We calculated the distance to the site's neighbours, substitution energy and change in volume per atom of 8 arsenic-doped crystals with SevenNet-0+D3(BJ), using SevenNet. The table collects the results.

```
crystal       crystal structure                                                              defect  mean distance to neighbours (Å)  substitution energy (eV)  change in volume (%)
Bi3Sb3Te5Se4                 P1                                          As-doped, cell of 30 atoms                             2.84                      0.93                  −0.1
Y2O3                      P-3m1  As-doped, +1% biaxial strain in the (0001) plane, cell of 30 atoms                             2.75                      6.00                   4.7
SnS2                     P6_3mc                                          As-doped, cell of 24 atoms                             2.66                      1.17                  −0.5
HfO2                  CdI2 type                                          As-doped, cell of 27 atoms                             2.64                      5.84                   6.5
InSe                   P6_3/mmc                                          As-doped, cell of 32 atoms                             2.61                      1.34                   0.6
MoTeSe                    P-6m2                                          As-doped, cell of 24 atoms                             2.55                      0.81                   0.2
GaInTeSe                   P3m1                                          As-doped, cell of 32 atoms                             2.45                      0.56                  −1.1
Al4GaP5                     R3m                                          As-doped, cell of 30 atoms                             2.44                      0.29                   0.8
```

Crystals with a higher substitution energy mostly have a larger distance to the site's neighbours too. As-doped HfO2 and As-doped Bi3Sb3Te5Se4 go against this. As-doped HfO2 has the higher substitution energy, 5.84 eV to 0.93 eV, while its distance to the site's neighbours of 2.64 Å is smaller than the 2.84 Å of As-doped Bi3Sb3Te5Se4. The distance to the site's neighbours ranges from 2.44 Å for As-doped Al4GaP5 up to 2.84 Å for As-doped Bi3Sb3Te5Se4. All defects here are neutral. Their energies assume atoms are exchanged with the pure elements.